Computed work function and mean nearest-neighbour distance in films that contain platinum

The table below lists the work function and mean nearest-neighbour distance of 13 films that contain platinum, which I calculated with PBE in CP2K 2026.2.

```
crystal            crystal structure                     film  work function (eV)  mean nearest-neighbour distance (Å)
CoPtSi4(101)                  P4/mmm                   12.8 Å               4.890                                 2.35
NiPtSi(110)                    I-4m2                    3.9 Å               5.090                                 2.38
PtSi(001)                       Pnma                    8.9 Å               4.809                                 2.42
Pt4Si3Ge3Sn2(010)                  –   8 Å, Pt at the surface               4.568                                 2.47
Al4CuPt(101)                  P4/mmm                   10.1 Å               3.998                                 2.50
Ti2Al7Pt6(10-10)                   –  11 Å, Ti at the surface               3.944                                 2.50
PtTeSe(11-20)                   P3m1                    5.9 Å               5.093                                 2.55
TiAl3CuPt(010)                  Amm2                    5.5 Å               4.098                                 2.63
LaPtGe(110)                   I4_1md                    6.1 Å               3.447                                 2.66
PdPt(10-10)                        –   9 Å, Pt at the surface               5.784                                 2.66
VPt2(001)                       Immm                    4.2 Å               5.480                                 2.74
MnPt3(111)                Cu3Au type                    6.7 Å               5.093                                 2.76
CdPtPb(100)                   P4/nmm                   14.2 Å               3.992                                 2.79
```

In terms of mean nearest-neighbour distance, CdPtPb(100) was at the top with 2.79 Å and CoPtSi4(101) at the bottom with 2.35 Å. I could not see any clear link between the work function and the mean nearest-neighbour distance in these results.